# Lattice parameter a, formation energy, maximum zone-centre phonon frequency without LO shift and density for a set of crystals of space group Pmm2 that contain silicon

Calculations with PET-OMat-S in UPET supply the lattice parameter a, formation energy, maximum zone-centre phonon frequency without LO shift and density of 10 crystals of space group Pmm2 that contain silicon, and these values make up the table below.

```
crystal      a (Å)  formation energy (eV/atom)  max. phonon at Γ, no LO shift (cm⁻¹)  density (g/cm³)
TiNbSi2       3.51                     −0.4437                                 404.9             5.29
Zr5Ta3Si8     3.75                     −0.4228                                 365.5             7.24
VSiSnC        3.00                      0.6106                                 798.5             5.28
TaSiSnC       3.00                      0.5333                                 806.6             8.25
NbSiSnC       3.01                      0.4746                                 799.5             6.04
ZrTi3Si4      3.66                     −0.5254                                 386.1             4.58
HfTi2VSi4     3.56                     −0.4462                                 402.3             5.95
Zr2PdPtSiGe   4.34                     −0.8949                                 281.2             8.36
Ta3Mo5Si8     3.04                     −0.2665                                 415.3             8.44
TiTaV2Si4     2.89                     −0.3485                                 425.0             6.38
```

Of the crystals in the table, Zr2PdPtSiGe has the largest lattice parameter a, at 4.34 Å, and TiTaV2Si4 the smallest, at 2.89 Å. A higher maximum zone-centre phonon frequency without LO shift is generally accompanied by a smaller lattice parameter a in this table. Consider, as a counterexample, NbSiSnC and TiTaV2Si4. The maximum zone-centre phonon frequency without LO shift is 799.5 cm⁻¹ for NbSiSnC and 425.0 cm⁻¹ for TiTaV2Si4, whereas the lattice parameter a is 3.01 Å and 2.89 Å, so the lattice parameter a of NbSiSnC is larger despite its higher maximum zone-centre phonon frequency without LO shift. Grouping the table, we obtain a mean lattice parameter a of 3.92 Å for the 3 crystals that contain zirconium and of 3.14 Å for all others. As one element descends its group in the series VSiSnC 3.00 Å, NbSiSnC 3.01 Å, TaSiSnC 3.00 Å, the lattice parameter a shows no consistent rise or fall. These calculations say nothing about whether all of the crystals can be made. Some are purely hypothetical and exist only on paper.